I calculated the densities of 19 crystals of space group P4/nmm with r2SCAN+rVV10. The program used was the unnamed code. The results are collected in the table. The mean atomic mass is not a calculated result. It follows directly from the chemical formula.

| crystal | mean atomic mass (u) | density (g/cm³) |
|---|---|---|
| PbSO | 85.1 | 8.189 |
| TiCu | 55.7 | 6.624 |
| SiSnTe | 91.5 | 6.072 |
| LaZnPO | 62.8 | 5.836 |
| SrO | 51.8 | 5.334 |
| Pb2SeS | 131.4 | 7.897 |
| NaCuSe | 55.2 | 4.992 |
| NaAuSe | 99.6 | 7.924 |
| TiRu | 74.5 | 8.345 |
| MgSnS2 | 51.8 | 3.312 |
| NiPdGe | 79.2 | 9.863 |
| InBi | 161.9 | 8.844 |
| LiAuSb | 108.6 | 8.188 |
| GaAuSb | 129.5 | 9.255 |
| NaAgSe | 69.9 | 5.471 |
| AuPdSb | 141.7 | 11.350 |
| WS3 | 70.0 | 4.023 |
| MgSnSe2 | 75.2 | 4.331 |
| TiAg | 77.9 | 7.654 |

AuPdSb has a density of 11.350 g/cm³. This is the highest density in the table. MgSnS2 has the lowest density, at 3.312 g/cm³. Crystals with a higher density tend to have a higher mean atomic mass as well. This is a general trend and not a strict rule. One exception can be seen when NiPdGe is compared with Pb2SeS. NiPdGe has the higher density, 9.863 g/cm³ against 7.897 g/cm³. But its mean atomic mass is lower, 79.2 u against 131.4 u. Heavier atoms would make Pb2SeS denser. Its atoms, however, take up more room than those of NiPdGe. The volumes per atom are 27.62 Å³ and 13.34 Å³. Because density is mean atomic mass divided by volume per atom, Pb2SeS ends up less dense. TiCu and MgSnSe2 also do not follow the tendency. Of the two, TiCu has the higher density, 6.624 g/cm³ compared with 4.331 g/cm³. Its mean atomic mass, however, is lower. It is 55.7 u for TiCu and 75.2 u for MgSnSe2. Density is the mean atomic mass over the volume per atom. For MgSnSe2, the mean atomic mass is higher than for TiCu. However, each atom of MgSnSe2 occupies 28.85 Å³, while each atom of TiCu occupies only 13.96 Å³. This extra room makes MgSnSe2 the less dense of the two. In the series NaCuSe 4.992 g/cm³, NaAgSe 5.471 g/cm³, NaAuSe 7.924 g/cm³, one element is replaced by the next one down its group. Each step increases the density.